### Maximum shift of a host atom and defect formation energy for a set of point defects in crystals that contain arsenic

Calculated maximum shift of a host atom and defect formation energy are given for 11 point defects in crystals that contain arsenic. The calculations used MACE-MPA-0 and were run in MACE.

```
crystal      crystal structure                                                                      defect  max. shift of a host atom (Å)  defect formation energy (eV)
Al3GaAs2P2                  Pm                            P-on-Al antisite (site 3 of 3), cell of 32 atoms                          0.071                           2.1
Al4Sb2AsP                  R3m                                          As-on-P antisite, cell of 32 atoms                          0.073                           0.1
AlAs                      Imm2  Al interstitial, −1.6% biaxial strain in the (110) plane, cell of 33 atoms                          0.126                           1.9
Ga2In2AsP3                Pmm2                                         In-on-As antisite, cell of 32 atoms                          0.158                           1.6
Al3SbAs2                  P3m1                                           Al interstitial, cell of 25 atoms                          0.167                           1.7
SrPd2As2                P4/nmm                                  Pd vacancy (5-fold site), cell of 29 atoms                          0.191                           1.3
Al2In2Sb3As               Pmm2                 As-on-Al antisite (next to 2 As and 2 Sb), cell of 32 atoms                          0.233                           1.2
Ni2AsP                   P-6m2                                           Ni interstitial, cell of 37 atoms                          0.345                           0.4
Al5SbAs4                 I-4m2                                  As vacancy (site 2 of 2), cell of 29 atoms                          0.387                           3.5
GaAs               zinc blende                                            H interstitial, cell of 33 atoms                          0.555                           1.2
GaIn2As3                    Cm                                  As vacancy (site 1 of 6), cell of 35 atoms                          0.578                           2.1
```

At the upper end of the defect formation energy range is the As vacancy in Al5SbAs4 with 3.5 eV. At the lower end is the As-on-P antisite in Al4Sb2AsP with 0.1 eV. No clear relation between the defect formation energy and the maximum shift of a host atom is apparent in this table.